# Surface energy and mean nearest-neighbour distance of films with (11-20) faces

Each of the 8 films with (11-20) faces in the table was calculated with SevenNet-0 in SevenNet, and the columns give the surface energy and mean nearest-neighbour distance that came out.

```json
[
  {"crystal": "Mg2Zn3Se2S3(11-20)", "crystal structure": "R3m", "film": "3.9 Å", "surface energy (J/m²)": 0.32, "mean nearest-neighbour distance (Å)": 2.346},
  {"crystal": "GaIn2As2P(11-20)", "crystal structure": "P3m1", "film": "4.2 Å", "surface energy (J/m²)": 0.40, "mean nearest-neighbour distance (Å)": 2.501},
  {"crystal": "AlInAs2(11-20)", "crystal structure": "R3m", "film": "6.2 Å", "surface energy (J/m²)": 0.47, "mean nearest-neighbour distance (Å)": 2.499},
  {"crystal": "NaCrSe2(11-20)", "crystal structure": "R-3m", "film": "5.6 Å", "surface energy (J/m²)": 0.56, "mean nearest-neighbour distance (Å)": 2.596},
  {"crystal": "AlP(11-20)", "crystal structure": "wurtzite", "film": "3.9 Å", "surface energy (J/m²)": 0.65, "mean nearest-neighbour distance (Å)": 2.321},
  {"crystal": "Ta2SeC(11-20)", "crystal structure": "P-6m2", "film": "6.4 Å", "surface energy (J/m²)": 1.27, "mean nearest-neighbour distance (Å)": 2.251},
  {"crystal": "YScAlN3(11-20)", "crystal structure": "P3m1", "film": "9.5 Å", "surface energy (J/m²)": 1.54, "mean nearest-neighbour distance (Å)": 2.055},
  {"crystal": "TaNbN2(11-20)", "crystal structure": "P-6m2", "film": "4.4 Å", "surface energy (J/m²)": 2.11, "mean nearest-neighbour distance (Å)": 2.096}
]
```

There is a tendency in the table: a larger mean nearest-neighbour distance mostly comes with a lower surface energy. An example that breaks the trend is NaCrSe2(11-20), which has a larger mean nearest-neighbour distance than Mg2Zn3Se2S3(11-20) (2.596 Å and 2.346 Å) but a surface energy that is higher (0.56 J/m² and 0.32 J/m²).